The table lists band gaps for 11 crystals that contain vanadium, calculated with HSE06 in VASP. The crystal structures had been relaxed with PBEsol before these calculations. Unlike the other columns, the mean atomic mass comes from the formula and was not calculated.

| crystal | structure | band gap (eV) | mean atomic mass (u) |
|---|---|---|---|
| VN | rock salt | 0.0 | 32.47 |
| VGaS4 | Cmcm | 1.2 | 41.48 |
| Li3VTe3S | R3m | 1.7 | 60.83 |
| Na2VBiO6 | R3 | 1.9 | 40.19 |
| NaV4SbO12 | P-1 | 2.3 | 30.03 |
| Ca2VN3 | C2/c | 2.7 | 28.85 |
| BiVO4 | I4_1/a | 3.2 | 53.99 |
| V2PbO6 | Pnma | 3.2 | 45.01 |
| V2O5 | P-1 | 3.3 | 25.98 |
| VZn2AsO7 | C2/m | 4.1 | 33.51 |
| LaYV2O8 | I-4m2 | 4.5 | 38.14 |

No crystal here exceeds the band gap of LaYV2O8, which is 4.5 eV, and none falls below that of VN, which is 0.0 eV. Knowing the band gap of a crystal in this table tells little about its mean atomic mass.